# Calculated minimum direct gap, electron affinity, surface energy and ionisation energy of films that contain lithium

The table below lists the minimum direct gap, electron affinity, surface energy and ionisation energy of 11 films that contain lithium, all calculated with PBE in VASP.

| crystal | crystal structure | film | minimum direct gap (eV) | electron affinity (eV) | surface energy (J/m²) | ionisation energy (eV) |
|---|---|---|---|---|---|---|
| Li3Sb(110) | Fm-3m | 9.3 Å | 0.915 | 2.881 | 0.525 | 3.796 |
| Li6TeO6(10-11) | R-3 | 10.0 Å | 2.744 | 2.241 | 0.466 | 4.986 |
| LiH(001) | rock salt | 4.0 Å | 3.748 | 1.822 | 0.325 | 4.079 |
| LiP5(100) | Pna2_1 | 5.3 Å | 0.745 | 3.891 | 0.600 | 4.562 |
| LiInTe2(110) | I-42d | 9.2 Å | 1.675 | 3.924 | 0.275 | 5.598 |
| LiBC(11-20) | P6_3/mmc | 4.1 Å | 0.556 | 3.554 | 2.960 | 3.813 |
| LiCl(10-10) | wurtzite | 3.4 Å | 6.050 | 1.616 | 0.144 | 7.614 |
| Li2O(111) | antifluorite | 13.4 Å | 2.957 | 0.984 | 0.530 | 3.940 |
| LiPS3(110) | C2/m | 16.9 Å | 2.033 | 4.456 | 0.034 | 6.433 |
| LiHF2(11-20) | R-3m | 4.6 Å | 7.142 | 1.343 | 0.277 | 8.485 |
| Li3P(11-20) | P6_3/mmc | 4.2 Å | 0.831 | 2.285 | 0.578 | 3.115 |

The largest minimum direct gap in the table belongs to LiHF2(11-20), at 7.142 eV, and the smallest to LiBC(11-20), at 0.556 eV. As a general trend, a crystal with a larger electron affinity tends to have a smaller minimum direct gap. Compare LiPS3(110) with LiBC(11-20). The electron affinity is 4.456 eV for LiPS3(110) and 3.554 eV for LiBC(11-20), so LiPS3(110) has the larger electron affinity, but its minimum direct gap is larger: 2.033 eV against 0.556 eV. The 3 crystals that contain phosphorus have a mean minimum direct gap of 1.203 eV, the others a mean of 3.223 eV.